### A table of crystals that contain gallium with their effective hole mass and minimum direct gap

For 11 crystals that contain gallium, the effective hole mass and minimum direct gap were calculated with LDA, using VASP, and are collected in the table that follows. It should be mentioned that the crystal structures had been relaxed with PBEsol before these values were calculated. The column of mean atomic masses is derived from the formulas and not from the calculations.

| crystal | structure | hole mass (mₑ) | mean atomic mass (u) | minimum direct gap (eV) |
|---|---|---|---|---|
| GaIn6P7 | R3m | 0.1 | 70 | 0.36 |
| AlGa2In2P5 | Imm2 | 0.2 | 55 | 1.14 |
| Ga2HgSe2 | C2/m | 0.2 | 100 | 0.91 |
| Ga4InP5 | R3m | 0.2 | 55 | 1.01 |
| AlGaCdTe4 | I-4 | 0.2 | 103 | 1.38 |
| GaCu2BSe4 | I-4 | 0.3 | 65 | 0.90 |
| Al6GaP7 | R3m | 0.3 | 32 | 2.05 |
| AlGa3In2N6 | P31m | 0.4 | 46 | 1.28 |
| ZnAl3GaCdO8 | R3m | 1.0 | 33 | 2.88 |
| YScGa2O6 | P2_1/c | 1.1 | 37 | 2.25 |
| Ga5CuS8 | P-42m | 1.2 | 48 | 1.04 |

On the whole, crystals with a larger minimum direct gap have a lower mean atomic mass. One exception is AlGaCdTe4. Its minimum direct gap of 1.38 eV exceeds the 1.01 eV of Ga4InP5, while its mean atomic mass, at 103 u, is higher than that of Ga4InP5, at 55 u.

The largest minimum direct gap in the table belongs to ZnAl3GaCdO8 (2.88 eV), the smallest to GaIn6P7 (0.36 eV). The mean minimum direct gap is 0.95 eV among the 4 crystals that contain indium and 1.63 eV among the rest.